Worked example: the density and volume per atom of crystals of three elements

For 13 crystals of three elements, the density and volume per atom were computed with PET-OMat-S. The program used was UPET. The table summarises the results.

| crystal | density (g/cm³) | volume per atom (Å³) |
|---|---|---|
| TiSnO4 (Pnc2) | 5.5 | 11.517 |
| VMoC (P3m1) | 7.5 | 11.770 |
| HfTiO4 (Cm) | 5.9 | 13.541 |
| Re2MoO9 (I4/mmm) | 6.2 | 13.700 |
| LaFe2P2 (I4/mmm) | 6.5 | 15.885 |
| NaLaO2 (R-3m) | 4.9 | 16.495 |
| Ta3VO10 (Amm2) | 5.3 | 16.891 |
| Al4Ga3In (Pm) | 4.7 | 18.970 |
| AlGa3P4 (Pmm2) | 3.6 | 20.869 |
| Ga5As3P2 (Cm) | 4.7 | 22.578 |
| AlSb5P6 (Pm) | 4.9 | 23.183 |
| Si2Ge3Sn (Cmc2_1) | 4.5 | 24.217 |
| Zn2CdSe3 (P6_3mc) | 5.2 | 25.654 |

The density ranges from 3.6 g/cm³ for AlGa3P4 to 7.5 g/cm³ for VMoC. There is a general tendency for the volume per atom to be smaller where the density is higher.

The tendency does not hold for every pair. Compare Zn2CdSe3 and AlGa3P4: Zn2CdSe3 has the higher density (5.2 g/cm³ against 3.6 g/cm³), while its volume per atom is larger (25.654 Å³ against 20.869 Å³). The comparison of Zn2CdSe3 and AlGa3P4 shows that a larger volume per atom does not always mean a lower density. The mean atomic mass of Zn2CdSe3 is 80.01 u, while that of AlGa3P4 is 45.01 u. Dividing mass by volume per atom, we find that the heavier atoms of Zn2CdSe3 give it the higher density. One more exception can be observed. Here LaFe2P2 shows a higher density than TiSnO4, with 6.5 g/cm³ against 5.5 g/cm³, while the volume per atom of LaFe2P2 (15.885 Å³) is larger than that of TiSnO4 (11.517 Å³). LaFe2P2 is denser than TiSnO4 even though its volume per atom is larger. The reason is that its atoms are heavier on average, with a mean atomic mass of 62.51 u against 38.43 u. Density is the mean atomic mass divided by the volume per atom, so the heavier atoms more than make up for the extra volume. The crystals Ta3VO10 and Zn2CdSe3 agree closely in density (5.3 g/cm³ against 5.2 g/cm³) but differ markedly in volume per atom (16.891 Å³ against 25.654 Å³). Averaged over the 3 crystals that contain gallium, the density comes to 4.3 g/cm³, compared with 5.6 g/cm³ for the others.